Table of Young's modulus and Grüneisen parameter for crystals of three elements

The table below gives the Young's modulus and Grüneisen parameter of 12 crystals of three elements, all calculated with PBE in Quantum ESPRESSO 7.5.

| crystal | Young's modulus (GPa) | Grüneisen parameter at 300 K |
|---|---|---|
| Sr2TeSe (P4/mmm) | 57 | 1.63 |
| Al2SbAs (P-4m2) | 85 | 0.62 |
| KMgH3 (cubic perovskite) | 73 | 1.11 |
| Al2SbP (P-4m2) | 92 | 0.60 |
| RbKCl2 (P4/mmm) | 21 | 1.67 |
| CsCdF3 (cubic perovskite) | 61 | 1.34 |
| KMgF3 (cubic perovskite) | 106 | 1.44 |
| KZnF3 (cubic perovskite) | 86 | 1.30 |
| Al2NiRu (Heusler) | 220 | 1.84 |
| AlBAs2 (P-4m2) | 150 | 0.80 |
| Na2HF (P4/mmm) | 57 | 1.50 |
| HfTi2B6 (R-3m) | 557 | 1.34 |

No crystal in the table exceeds the Grüneisen parameter of Al2NiRu, which is 1.84, and none falls below that of Al2SbP, which is 0.60. The Young's modulus and the Grüneisen parameter show no clear relation in this table. Crystals that contain aluminium, 4 in number, show a mean Grüneisen parameter of 0.97, compared with 1.42 for the rest.